Table of interlayer binding energy, band gap and layer spacing for sheets that contain selenium

This table gives the interlayer binding energy, band gap and layer spacing of 10 sheets that contain selenium. The values come from LDA calculations run in GPAW.

| crystal | form | binding energy of the two layers (J/m²) | band gap (eV) | layer spacing (Å) |
|---|---|---|---|---|
| WTeSe | parallel, Se over Te | 0.0853 | 0.912 | 7.439 |
| WSeS | turned 180°, S over W | 0.2121 | 1.035 | 6.232 |
| GaInSe2 | turned 180°, Se over In | 0.1542 | 1.076 | 8.072 |
| In2SeS | parallel, S over In | 0.1649 | 1.161 | 8.014 |
| MoSe2 | parallel, Se over Se | 0.0837 | 1.428 | 7.121 |
| HfSeS | turned 180°, Se over S | 0.1020 | 0.356 | 6.445 |
| GeSe | parallel, Ge over Se | 0.0870 | 1.529 | 5.218 |
| BiAsTeSe2 | turned 180°, Te over Bi | 0.2661 | 0.381 | 9.516 |
| Bi2Te2Se | turned 180°, Te over Te | 0.1069 | 0.560 | 10.912 |
| TiSe2 | parallel, Se over Ti | 0.2175 | 0.000 | 6.143 |

These data show no clear dependence of the interlayer binding energy on the layer spacing. Split the table by whether the crystals contain tellurium. The 3 that do have a mean layer spacing of 9.289 Å. The others average 6.749 Å. Bi2Te2Se has the largest layer spacing, with 10.912 Å. GeSe has the smallest, with 5.218 Å.